## Calculated volume per atom and band gap across crystals of space group I4_1/amd that contain oxygen

The table below lists the volume per atom and band gap of 9 crystals of space group I4_1/amd that contain oxygen, all calculated with PBE in the unnamed plane-wave code.

```
crystal  volume per atom (Å³)  band gap (eV)
ZrO2                     14.6           3.91
Cu2O                     12.3           0.15
BiVO4                    14.8           2.70
Mg2O                     14.0           0.00
HfO2                     14.3           4.42
Ir2O                     13.2           0.00
SiO2                      8.8           5.82
La2O                     24.4           0.00
SnO2                     14.2           1.32
```

A similar volume per atom does not guarantee a similar band gap. For HfO2 the values are 14.3 Å³ and 4.42 eV, for SnO2 they are 14.2 Å³ and 1.32 eV. In this table, volume per atom and band gap show no clear relation to each other.